The table below lists the mean nearest-neighbour distance, density and formation energy of 12 crystals that contain copper, all calculated with PET-MAD-S 1.6 in UPET.

| crystal | structure | mean nearest-neighbour distance (Å) | density (g/cm³) | formation energy (eV/atom) |
|---|---|---|---|---|
| Sc2Cu3Ru3C2 | P-4m2 | 2.1512 | 7.81 | -0.09 |
| CuBSe2 | I-42d | 2.1635 | 5.70 | -0.21 |
| Cu2GeSe3 | Imm2 | 2.3847 | 5.59 | -0.29 |
| Cu2GeSe3 | Cc | 2.3857 | 5.60 | -0.29 |
| MgIn4CuS8 | F-43m | 2.4576 | 4.38 | -0.83 |
| MgAl2Cu | Cmcm | 2.5239 | 3.64 | -0.18 |
| Cd2Cu2AsP | P-6m2 | 2.5244 | 7.20 | 0.03 |
| CuW | P4/nmm | 2.5872 | 14.56 | 0.31 |
| ThCu2 | P6/mmm | 2.6844 | 10.10 | -0.17 |
| Cu3Ag3Sn2 | R3m | 2.7250 | 9.46 | 0.10 |
| In5CuAgSn | P4mm | 2.9842 | 8.00 | 0.05 |
| Th2Cu | I4/mcm | 3.0142 | 11.39 | -0.16 |

The density ranges from 3.64 g/cm³ for MgAl2Cu up to 14.56 g/cm³ for CuW. Crystals with a higher density tend to have a higher formation energy as well, although the trend is not strict.

Not every pair follows this pattern. Compare ThCu2 and Cd2Cu2AsP: ThCu2 has the higher density, 10.10 g/cm³ to 7.20 g/cm³, and still its formation energy, -0.17 eV/atom, is lower than the 0.03 eV/atom of Cd2Cu2AsP. Taking the mean density of the 3 crystals that contain selenium gives 5.63 g/cm³, and the same mean for all the others gives 8.50 g/cm³. It should be kept in mind that these calculations cannot show whether each crystal can be made. Some exist only on paper.